**Elastic constant C33, mean nearest-neighbour distance and elastic constant C11 in crystals of space group R3m from calculations**

Here, 11 crystals of space group R3m are listed with their elastic constant C33, mean nearest-neighbour distance and elastic constant C11. Each value was computed with LDA in SIESTA 5.4.2.

```
crystal     C33 (GPa)  mean nearest-neighbour distance (Å)  C11 (GPa)
InCdBiTe         75.9                                 2.82       69.5
GaInSb2          96.0                                 2.68       85.9
Cd5Se4S          93.4                                 2.58       88.8
ScBiTeSe2        66.3                                 2.78       90.7
GeSb2Te2S2       59.4                                 2.80       95.2
BiSbSe3          63.1                                 2.87      103.2
MgSnSeS         104.0                                 2.73      107.3
Al2SeS           40.5                                 2.37      108.3
TaS2             72.2                                 2.44      218.0
InBPN           349.8                                 1.81      255.7
ZrMoCN          493.4                                 2.19      546.6
```

Among these crystals, the mean nearest-neighbour distance is largest for BiSbSe3, with 2.87 Å. It is smallest for InBPN, with 1.81 Å. Most crystals with a higher elastic constant C11 show a smaller mean nearest-neighbour distance. This does not have to hold for every pair. One exception can be seen when BiSbSe3 is compared with GaInSb2. BiSbSe3 has the higher elastic constant C11, 103.2 GPa against 85.9 GPa. But its mean nearest-neighbour distance is larger, 2.87 Å against 2.68 Å.